Here are 10 films with (11-20) faces that contain tellurium with their surface energy and band gap, all calculated with PBE in GPAW 26.7.0.

| crystal | crystal structure | film | surface energy (J/m²) | band gap (eV) |
|---|---|---|---|---|
| Cd3Te2Se(11-20) | P3m1 | 6.9 Å | 0.228 | 1.41 |
| MgCd3Te2Se2(11-20) | P3m1 | 6.8 Å | 0.231 | 1.80 |
| ZrTe(11-20) | NiAs type | 7.5 Å | 0.831 | 0.00 |
| YTe(11-20) | NiAs type | 6.4 Å | 0.727 | 0.00 |
| AgSnTeSe(11-20) | R3m | 8.4 Å | 0.251 | 0.24 |
| CdHgTeSe(11-20) | P3m1 | 11.4 Å | 0.122 | 0.87 |
| PtTe2(11-20) | CdI2 type | 10.1 Å | 0.653 | 0.00 |
| CrTe(11-20) | NiAs type | 4.1 Å | 0.278 | 0.00 |
| ZnHgTeS(11-20) | R3m | 8.6 Å | 0.184 | 1.07 |
| Ge2SnTe2Se(11-20) | P3m1 | 6.3 Å | 0.315 | 0.61 |

The surface energy and the band gap mostly run against each other. A higher surface energy usually comes with a smaller band gap. Against this tendency, MgCd3Te2Se2(11-20) has a higher surface energy than CdHgTeSe(11-20) (0.231 J/m² against 0.122 J/m²) and yet a larger band gap (1.80 eV against 0.87 eV).